Computed volume per atom and band gap of crystals that contain strontium

Below are the volume per atom and band gap of 7 crystals that contain strontium. These were computed, not measured. We used PBE as run in Quantum ESPRESSO. The mean atomic mass was not a result of the calculations. It followed from the formula.

```
crystal,structure,volume per atom (Å³),band gap (eV),mean atomic mass (u)
SrAlSi,P-6m2,24.93,0.00,47.6
SrPb3,Cu3Au type,32.27,0.00,177.3
BaSrHf2O6,I-42m,14.46,3.98,67.8
SrB6,Pm-3m,10.54,0.00,21.8
Sr2ZrHfO6,Pmna,14.03,3.68,54.1
Sr2CuWSe6,Fm-3m,25.20,0.00,89.6
Sr2H2BrCl,P4mm,21.21,4.07,48.8
```

Mean atomic mass and volume per atom tended to rise together. A higher mean atomic mass usually came with a larger volume per atom. An exception appeared with BaSrHf2O6. Its mean atomic mass of 67.8 u exceeded the 47.6 u of SrAlSi. Its volume per atom of 14.46 Å³ was nonetheless smaller than that of SrAlSi, which was 24.93 Å³.

Volumes from PBE are usually slightly above measured ones, which makes densities slightly low. These were calculated crystals. The calculations did not show that all can be made, and some exist only on paper.